The effective hole mass and band gap of crystals of four elements

The 9 crystals of four elements in the table below were calculated with TPSS in VASP 6.6.1, and for each we give the effective hole mass and band gap. The crystal structures had been relaxed with r2SCAN before these calculations.

\begin{tabular}{lrrr}
\hline
crystal & structure & hole mass (mₑ) & band gap (eV) \\
\hline
Al5InP4N2 & Pm & 0.36 & 0.600 \\
KYSn2O6 & P4/mmm & 1.61 & 1.810 \\
Ti2SnPbO6 & P4/mmm & 0.39 & 1.249 \\
Mg2SiGeO6 & Cc & 3.78 & 3.879 \\
ZnCd5Se3S3 & P3m1 & 0.29 & 0.898 \\
MgZnCd2Se4 & Cm & 0.30 & 1.253 \\
MgZnCd2Te4 & Cm & 0.25 & 1.312 \\
KYHf2O6 & P4/mmm & 1.55 & 3.218 \\
MgZnCd2S4 & Cm & 0.45 & 1.845 \\
\hline
\end{tabular}

On the whole, the effective hole mass rises with the band gap. The trend does not hold for MgZnCd2Te4 and Al5InP4N2. Although the band gap of MgZnCd2Te4 is larger (1.312 eV versus 0.600 eV), its effective hole mass (0.25 mₑ) is smaller than that of Al5InP4N2 (0.36 mₑ). For MgZnCd2S4 0.45 mₑ, MgZnCd2Se4 0.30 mₑ, MgZnCd2Te4 0.25 mₑ, which differ only in one element taken further down the same group, each step brings a decrease in the effective hole mass.